Calculated band gaps of crystals that contain potassium

The table lists the band gaps of 10 crystals that contain potassium, calculated with B3LYP in Quantum ESPRESSO 7.5. The crystal structures had been relaxed with PBEsol before these calculations. The mean atomic mass in the table was not a calculated result but followed from the formula.

| crystal | mean atomic mass (u) | band gap (eV) |
|---|---|---|
| RbKH2 (P4/mmm) | 31.6 | 4.362 |
| KV2HO6 (R3) | 23.8 | 3.937 |
| KLaS2 (R-3m) | 60.5 | 4.017 |
| KLaTi2O6 (Amm2) | 37.0 | 3.723 |
| K2PtBr4 (P4/mmm) | 84.7 | 3.119 |
| RbK3H4 (Pm-3m) | 25.8 | 4.673 |
| KLaTi2O6 (Fm-3m) | 37.0 | 3.651 |
| Rb3KH4 (Pm-3m) | 37.4 | 4.094 |
| K2PtI2Br2 (Cmmm) | 98.1 | 2.512 |
| KH (rock salt) | 20.1 | 5.040 |

Crystals with a larger band gap mostly had a lower mean atomic mass. KLaS2 and KLaTi2O6 (Fm-3m) went against this tendency. KLaS2 had the larger band gap (4.017 eV against 3.651 eV), yet its mean atomic mass (60.5 u) was higher than that of KLaTi2O6 (Fm-3m) (37.0 u). RbKH2 and KV2HO6 formed a further exception. RbKH2 had the larger band gap (4.362 eV against 3.937 eV), yet its mean atomic mass was higher (31.6 u against 23.8 u). For the 5 entries that contain hydrogen, the mean band gap came to 4.421 eV. For the others it came to 3.404 eV. KH had the largest band gap, at 5.040 eV, and K2PtI2Br2 the smallest, at 2.512 eV.